For 6 crystals that contain nickel, we calculated the Poisson's ratio, formation energy and maximum atomic spin moment with PBEsol, using VASP. The results are collected in the table below.

| crystal | structure | Poisson's ratio | formation energy (eV/atom) | max. spin moment of an atom (μB) |
|---|---|---|---|---|
| NiAg | P4/mmm | 0.35 | 0.277 | 0.281 |
| Ni3Ag | Cu3Au type | 0.32 | 0.222 | 0.510 |
| Fe2Ni3Pt | P4/mmm | 0.31 | -0.031 | 2.639 |
| Ni3Tc | Cu3Au type | 0.33 | 0.136 | 0.716 |
| TbNiSb | half-Heusler | 0.26 | -0.906 | 5.804 |
| NiPd | P6/mmm | 0.35 | 0.378 | 0.754 |

As a rule, though not without exceptions, the crystals with the higher formation energies also show the higher Poisson's ratios. Ni3Ag runs against this trend. Its formation energy is higher than that of Ni3Tc (0.222 eV/atom against 0.136 eV/atom), yet its Poisson's ratio is lower (0.32 against 0.33).